The following table contains 8 point defects in crystals that contain germanium. For each, the distance to the site's neighbours, change in volume per atom and substitution energy were computed with SevenNet-0 in SevenNet.

| crystal | crystal structure | defect | mean distance to neighbours (Å) | change in volume (%) | substitution energy (eV) |
|---|---|---|---|---|---|
| Sr2Ca2SiGe | Pmn2_1 | Sc-doped, cell of 24 atoms | 2.862 | −1.971 | −0.1 |
| Ti6SiGe2 | P-62m | As-doped, cell of 54 atoms | 2.620 | 0.110 | −0.5 |
| Si3Ge2SnC2 | P3m1 | Bi-doped, cell of 32 atoms | 2.498 | 3.785 | 0.7 |
| Si5Ge | I-4m2 | As-doped, cell of 30 atoms | 2.466 | 0.411 | −0.1 |
| SiGe | Cm | Mn-doped, cell of 36 atoms | 2.310 | −0.015 | 1.5 |
| Si2GeN4 | P2_1/m | Sb-doped, cell of 28 atoms | 1.995 | 2.897 | 2.7 |
| LaYGeO5 | Pc | F-doped, cell of 32 atoms | 1.842 | 0.624 | 0.2 |
| Ge2SiN4 | P2_1/m | C-doped, cell of 28 atoms | 1.813 | 1.117 | 2.7 |

- A higher substitution energy mostly goes together with a smaller distance to the site's neighbours in this table.
- The tendency does not hold for Mn-doped SiGe and F-doped LaYGeO5: with 1.5 eV the substitution energy of Mn-doped SiGe is higher than the 0.2 eV of F-doped LaYGeO5, while the distance to the site's neighbours of Mn-doped SiGe, 2.310 Å, is larger than that of F-doped LaYGeO5, 1.842 Å.
- At the two ends of the range in distance to the site's neighbours are C-doped Ge2SiN4, with 1.813 Å, and Sc-doped Sr2Ca2SiGe, with 2.862 Å.